### Longitudinal speed of sound, elastic constant C13 and volume per atom across crystals that contain phosphorus, as calculated

For 14 crystals that contain phosphorus, the longitudinal speed of sound, elastic constant C13 and volume per atom were calculated with GFN1-xTB in tblite, and the table gathers the results.

```
crystal,structure,longitudinal speed of sound (km/s),C13 (GPa),volume per atom (Å³)
Al3In2As3P2,R3m,4.4,43.56,23.3
GaIn6P7,R3m,4.8,45.76,25.9
In5As2P3,R3m,4.2,43.10,27.1
Ga5SbAs3P,R3m,4.4,33.55,24.7
In4As3P,P3m1,3.8,38.98,27.7
Al8AsP7,R3,6.5,43.78,19.8
Ga7As5P2,R3m,4.7,32.11,23.5
In5AsP4,I-4,4.4,54.19,26.9
In5AsP4,R3m,4.5,44.16,26.9
Al4SbAsP2,I-42m,5.6,55.67,22.2
AlGa2P3,P3m1,6.1,37.26,22.1
In3AsP2,I-4m2,4.3,52.63,27.0
Ga3InAsP3,P3m1,5.1,36.70,23.4
Ga5SbAs2P2,R3m,4.5,33.78,24.3
```

Where the longitudinal speed of sound is higher, the volume per atom is usually smaller. One pair that goes against it is GaIn6P7 and Al3In2As3P2. Although GaIn6P7 has the higher longitudinal speed of sound, 4.8 km/s compared with 4.4 km/s, its volume per atom of 25.9 Å³ is larger than the 23.3 Å³ of Al3In2As3P2. Among the 4 crystals that contain aluminium, the mean longitudinal speed of sound is 5.7 km/s, compared with 4.5 km/s among the others. No other crystal in the table reaches the longitudinal speed of sound of Al8AsP7, 6.5 km/s, and none falls below that of In4As3P, 3.8 km/s.